### Table of distance to the site's neighbours and change in volume per atom for point defects in crystals that contain molybdenum

Calculations with rev-vdW-DF2 in VASP 6.6.1 yield the distance to the site's neighbours and change in volume per atom of 9 point defects in crystals that contain molybdenum, which the table collects.

```
crystal      crystal structure                                                              defect  mean distance to neighbours (Å)  change in volume (%)
TiMoTe2S2                P-6m2                                           N-doped, cell of 24 atoms                            2.036                  -2.4
TaMoSeS3                  P3m1                                                            16.7% As                            2.803                   0.4
WMo3Te5Se3                P3m1                                          Br-doped, cell of 36 atoms                            2.674                   0.2
TiMoTe3Se                 P3m1                                          Br-doped, cell of 24 atoms                            2.636                  -0.2
TiMoTe2Se2                P3m1                                                               25% I                            2.839                   0.3
W2Mo2Te5Se3               P3m1                                                             16.7% V                            2.529                  -0.7
Mo4Te5S3                    Cm                                          Se-doped, cell of 24 atoms                            2.573                   0.8
WMoSe2S2                    Pm                                                               25% P                            2.424                  -0.6
WMoO4                    P-6m2  Ta-doped, +2% biaxial strain in the (0001) plane, cell of 24 atoms                            2.079                  -0.2
```

A larger change in volume per atom is, for the most part, accompanied by a larger distance to the site's neighbours. The tendency does not hold for Se-doped Mo4Te5S3 and Br-doped WMo3Te5Se3. Although Se-doped Mo4Te5S3 has a larger change in volume per atom (0.8 %, compared with 0.2 %), its distance to the site's neighbours is smaller: 2.573 Å against 2.674 Å. The change in volume per atom ranges from -2.4 % for N-doped TiMoTe2S2 to 0.8 % for Se-doped Mo4Te5S3.